Below you will find 10 crystals of space group Pnma. Their band gap and volume per atom were calculated with PBE+D3, and CP2K 2026.2 was the program used. The column with the mean atomic mass is worked out from the formula and is not an output of the calculations.

<table>
<tr><th>crystal</th><th>band gap (eV)</th><th>mean atomic mass (u)</th><th>volume per atom (Å³)</th></tr>
<tr><td>SrCO3</td><td>4.46</td><td>29.53</td><td>13.370</td></tr>
<tr><td>MgGeO3</td><td>2.54</td><td>28.99</td><td>9.612</td></tr>
<tr><td>InBiO3</td><td>2.30</td><td>74.36</td><td>14.285</td></tr>
<tr><td>BiSBr</td><td>1.78</td><td>106.98</td><td>28.088</td></tr>
<tr><td>Sb2S3</td><td>1.23</td><td>67.94</td><td>24.814</td></tr>
<tr><td>SbSeBr</td><td>1.14</td><td>93.55</td><td>29.846</td></tr>
<tr><td>InSeBr</td><td>1.10</td><td>91.23</td><td>31.532</td></tr>
<tr><td>Bi2Se3</td><td>0.91</td><td>130.97</td><td>29.019</td></tr>
<tr><td>In2Se3</td><td>0.78</td><td>93.31</td><td>30.436</td></tr>
<tr><td>LaSi</td><td>0.00</td><td>83.50</td><td>25.256</td></tr>
</table>

- The largest band gap belongs to SrCO3, at 4.46 eV. At the other end sits LaSi, whose band gap of 0.00 eV is the smallest in the table.
- One trend stands out: when the volume per atom is larger, the band gap is in most cases smaller.
- Exceptions do occur, such as SbSeBr compared with LaSi. With 29.846 Å³ against 25.256 Å³, SbSeBr has the larger volume per atom, but its band gap (1.14 eV) is larger than that of LaSi (0.00 eV).